Table of net spin moment per atom and lattice parameter a for crystals of space group I4/m that contain ruthenium

Listed below are the calculated net spin moment per atom and lattice parameter a of 10 crystals of space group I4/m that contain ruthenium. The calculations were done with PBEsol in the unnamed code.

\begin{tabular}{lrr}
\hline
crystal & net moment per atom (μB) & a (Å) \\
\hline
Ag4Ru & 0.00 & 4.0358 \\
Ca2LiRuO6 & 0.07 & 5.2614 \\
Sr2NbRuO6 & 0.10 & 5.5724 \\
Sr2TiRuO6 & 0.20 & 5.4969 \\
Sr2ZrRuO6 & 0.20 & 5.6284 \\
Ca2ZrRuO6 & 0.20 & 5.5000 \\
Sr2RuSnO6 & 0.20 & 5.5799 \\
Sr2RuGeO6 & 0.20 & 5.4237 \\
Sr2HfRuO6 & 0.20 & 5.6140 \\
Sr2RuPbO6 & 0.23 & 5.6906 \\
\hline
\end{tabular}

The lattice parameter a is largest for Sr2RuPbO6 (5.6906 Å) and smallest for Ag4Ru (4.0358 Å). Looking down the table, one sees that the lattice parameter a mostly follows the net spin moment per atom: crystals with a larger net spin moment per atom usually have a larger lattice parameter a. A comparison of Sr2RuGeO6 with Sr2NbRuO6 runs against this tendency: Sr2RuGeO6 has a larger net spin moment per atom (0.20 μB against 0.10 μB), and yet its lattice parameter a, 5.4237 Å, is smaller than the 5.5724 Å of Sr2NbRuO6. The lattice parameter a increases at each step of the series Sr2RuGeO6 5.4237 Å, Sr2RuSnO6 5.5799 Å, Sr2RuPbO6 5.6906 Å, in which one element moves down its group while the rest stays the same.